### Calculated maximum zone-centre phonon frequency without LO shift, elastic constant C44 and elastic constant C11 of crystals of space group I-42m

Set: 19 crystals of space group I-42m. Quantities: maximum zone-centre phonon frequency without LO shift, elastic constant C44 and elastic constant C11. Source: PET-OMat-S calculations in UPET 0.3.1.

```json
[
  {"crystal": "Ga2InCuTe4", "max. phonon at Γ, no LO shift (cm⁻¹)": 153, "C44 (GPa)": 2, "C11 (GPa)": 42.4},
  {"crystal": "BeCd3O4", "max. phonon at Γ, no LO shift (cm⁻¹)": 610, "C44 (GPa)": 47, "C11 (GPa)": 141.2},
  {"crystal": "Mg2AlCuS4", "max. phonon at Γ, no LO shift (cm⁻¹)": 411, "C44 (GPa)": 33, "C11 (GPa)": 86.4},
  {"crystal": "MgAl2Se4", "max. phonon at Γ, no LO shift (cm⁻¹)": 404, "C44 (GPa)": 21, "C11 (GPa)": 56.5},
  {"crystal": "Zn2AlAuTe4", "max. phonon at Γ, no LO shift (cm⁻¹)": 299, "C44 (GPa)": 27, "C11 (GPa)": 61.6},
  {"crystal": "HfCo4Ge6", "max. phonon at Γ, no LO shift (cm⁻¹)": 324, "C44 (GPa)": 60, "C11 (GPa)": 250.8},
  {"crystal": "Zr2HfVO8", "max. phonon at Γ, no LO shift (cm⁻¹)": 709, "C44 (GPa)": 15, "C11 (GPa)": 346.3},
  {"crystal": "Cr3P", "max. phonon at Γ, no LO shift (cm⁻¹)": 482, "C44 (GPa)": 107, "C11 (GPa)": 319.7},
  {"crystal": "CaCu2GeSe4", "max. phonon at Γ, no LO shift (cm⁻¹)": 256, "C44 (GPa)": 22, "C11 (GPa)": 76.6},
  {"crystal": "Li3PO4", "max. phonon at Γ, no LO shift (cm⁻¹)": 964, "C44 (GPa)": 63, "C11 (GPa)": 121.1},
  {"crystal": "Zr2HfSiO8", "max. phonon at Γ, no LO shift (cm⁻¹)": 816, "C44 (GPa)": 19, "C11 (GPa)": 334.9},
  {"crystal": "AlFe6PN2", "max. phonon at Γ, no LO shift (cm⁻¹)": 626, "C44 (GPa)": 61, "C11 (GPa)": 274.9},
  {"crystal": "Co4PtRuSi6", "max. phonon at Γ, no LO shift (cm⁻¹)": 396, "C44 (GPa)": 34, "C11 (GPa)": 238.9},
  {"crystal": "NaGa2CuTe4", "max. phonon at Γ, no LO shift (cm⁻¹)": 205, "C44 (GPa)": 11, "C11 (GPa)": 44.3},
  {"crystal": "LiGa2CuTe4", "max. phonon at Γ, no LO shift (cm⁻¹)": 352, "C44 (GPa)": 23, "C11 (GPa)": 53.0},
  {"crystal": "Li2Cu2MoS4", "max. phonon at Γ, no LO shift (cm⁻¹)": 480, "C44 (GPa)": 23, "C11 (GPa)": 76.3},
  {"crystal": "Al2GaBN4", "max. phonon at Γ, no LO shift (cm⁻¹)": 775, "C44 (GPa)": 194, "C11 (GPa)": 343.9},
  {"crystal": "InCd2CuS4", "max. phonon at Γ, no LO shift (cm⁻¹)": 290, "C44 (GPa)": 31, "C11 (GPa)": 73.9},
  {"crystal": "ScZn2CuSe4", "max. phonon at Γ, no LO shift (cm⁻¹)": 272, "C44 (GPa)": 24, "C11 (GPa)": 70.4}
]
```

In most cases, where the elastic constant C11 is higher, the maximum zone-centre phonon frequency without LO shift is higher. The trend fails for HfCo4Ge6 against Li2Cu2MoS4. Elastic constant C11: 250.8 GPa and 76.3 GPa. Maximum zone-centre phonon frequency without LO shift: 324 cm⁻¹ and 480 cm⁻¹. The maximum zone-centre phonon frequency without LO shift of HfCo4Ge6 is lower despite the higher elastic constant C11.

One more exception concerns Cr3P and Li3PO4. The elastic constant C11 is 319.7 GPa for Cr3P and 121.1 GPa for Li3PO4, so it is higher for Cr3P. The maximum zone-centre phonon frequency without LO shift is 482 cm⁻¹ for Cr3P and 964 cm⁻¹ for Li3PO4. So Cr3P has the lower maximum zone-centre phonon frequency without LO shift here as well. Top of the range in maximum zone-centre phonon frequency without LO shift: Li3PO4, 964 cm⁻¹. Bottom: Ga2InCuTe4, 153 cm⁻¹.